Films that contain manganese, density of states near the Fermi level, mean nearest-neighbour distance, surface energy and maximum atomic spin moment

Here are 16 films that contain manganese. Their density of states near the Fermi level, mean nearest-neighbour distance, surface energy and maximum atomic spin moment were calculated with PBEsol in the unnamed plane-wave code.

```
crystal            crystal structure    film  DOS within 0.2 eV of the Fermi level (states/eV per atom)  mean nearest-neighbour distance (Å)  surface energy (J/m²)  max. spin moment of an atom (μB)
Ba2TiMnSe6(10-10)              P-3m1   6.0 Å                                                       0.30                                2.615                  0.273                             2.672
CaMnBi2(100)                  P4/nmm   4.5 Å                                                       0.48                                2.900                  0.564                             3.573
MnFeB2(100)                   Pmn2_1   5.9 Å                                                       0.52                                1.913                  3.503                             2.455
Mn2TeSe(11-20)                   R3m   6.3 Å                                                       0.58                                2.506                  0.392                             4.096
MnNi2Sn(110)                 Heusler   6.3 Å                                                       0.60                                2.512                  1.513                             3.713
MnSe2(001)                      Pa-3   8.7 Å                                                       0.62                                2.363                  0.726                             2.974
MnCoP(010)                      Pnma   6.8 Å                                                       0.67                                2.218                  2.574                             3.003
Mn2PtRuP2(100)                Pmn2_1   5.4 Å                                                       0.67                                2.330                  1.911                             3.329
Mn2CoNiP2(010)                P2_1/m   6.8 Å                                                       0.73                                2.220                  2.345                             3.028
MnGaFeAs(001)                   P2_1  14.0 Å                                                       0.79                                2.372                  1.611                             2.632
Mn2P(10-10)                    P-62m   5.2 Å                                                       0.82                                2.268                  2.357                             2.526
MnCoSn(11-20)               P6_3/mmc   4.3 Å                                                       0.87                                2.506                  1.340                             3.063
MnFeP2(010)                   Pmn2_1   5.2 Å                                                       0.91                                2.250                  2.867                             2.158
HfMnGe(10-10)                  P-62m   5.7 Å                                                       0.92                                2.521                  2.480                             2.769
Mn2Fe2Co(100)                   C2/m  17.2 Å                                                       1.29                                2.381                  3.263                             2.756
MnFe5(100)                      C2/m   3.4 Å                                                       1.42                                2.294                  3.146                             2.593
```

The surface energy ranges from 0.273 J/m² for Ba2TiMnSe6(10-10) to 3.503 J/m² for MnFeB2(100). A larger mean nearest-neighbour distance usually goes with a lower surface energy. An exception: HfMnGe(10-10) has a larger mean nearest-neighbour distance than MnSe2(001) (2.521 Å, 2.363 Å), and still its surface energy is higher (2.480 J/m², 0.726 J/m²). Mn2CoNiP2(010) and Mn2Fe2Co(100) go against the trend too. The mean nearest-neighbour distance is larger for Mn2Fe2Co(100) (2.381 Å against 2.220 Å), but the surface energy of Mn2Fe2Co(100) is higher (3.263 J/m² against 2.345 J/m²).